### Crystals of space group P4/mcc that contain oxygen: density, lattice parameter c and formation energy

This table lists the density, lattice parameter c and formation energy of 8 crystals of space group P4/mcc that contain oxygen. All values were calculated with MACE-MPA-0 in MACE 0.3.16. Not every crystal here is known to be makeable. These calculations cannot show that, and some of the entries exist only on paper.

\begin{tabular}{lrrr}
\hline
crystal & density (g/cm³) & c (Å) & formation energy (eV/atom) \\
\hline
NbO4 & 4.7 & 5.50 & -1.1438 \\
La2AlGaO6 & 6.7 & 7.80 & -3.1405 \\
Sr2TiRuO6 & 5.6 & 7.91 & -2.6091 \\
Sr2GaSbO6 & 6.0 & 8.07 & -2.3480 \\
Sr2RuSnO6 & 6.2 & 8.15 & -2.1063 \\
Sr2HfTiO6 & 6.3 & 8.18 & -3.4075 \\
Sr2ZrTiO6 & 5.1 & 8.27 & -3.3212 \\
Sr2ZrHfO6 & 6.3 & 8.39 & -3.4715 \\
\hline
\end{tabular}

The largest lattice parameter c here is that of Sr2ZrHfO6, 8.39 Å, and the smallest is that of NbO4, 5.50 Å. Across the table, a higher formation energy tends to go with a smaller lattice parameter c. Sr2RuSnO6 and La2AlGaO6 go against this tendency. Sr2RuSnO6 has the higher formation energy of the two (-2.1063 eV/atom against -3.1405 eV/atom), yet its lattice parameter c (8.15 Å) is larger than that of La2AlGaO6 (7.80 Å).